### Calculated shear modulus, elastic constant C13, lattice parameter a and formation energy of crystals of space group P3m1

The table lists the shear modulus, elastic constant C13, lattice parameter a and formation energy of 9 crystals of space group P3m1, as calculated with PBEsol+D3 in SIESTA 5.4.2.

```
crystal,shear modulus (GPa),C13 (GPa),a (Å),formation energy (eV/atom)
GaIn3Te4,13,11.8,4.253,-0.2918
Ga2TeSe,19,13.2,3.940,-0.4279
CdHgSeS,14,57.3,4.206,-0.4700
Cd4TeS3,13,51.4,4.174,-0.5881
Zn4TeS3,26,52.3,3.871,-0.7088
Al4Se3S,21,14.5,3.680,-0.7705
MgCd3Se2S2,13,50.8,4.146,-0.8073
MgZnSe2,15,47.8,4.093,-0.8830
Mg4TeS3,14,39.9,4.141,-1.3275
```

For CdHgSeS, an elastic constant C13 of 57.3 GPa is calculated, which is the highest in the table. The lowest elastic constant C13 is that of GaIn3Te4, 11.8 GPa. When the elastic constant C13 and the formation energy are compared across the table, no consistent relation is found. A mean elastic constant C13 of 53.2 GPa is found for the 3 crystals that contain cadmium, compared with 29.9 GPa for the rest.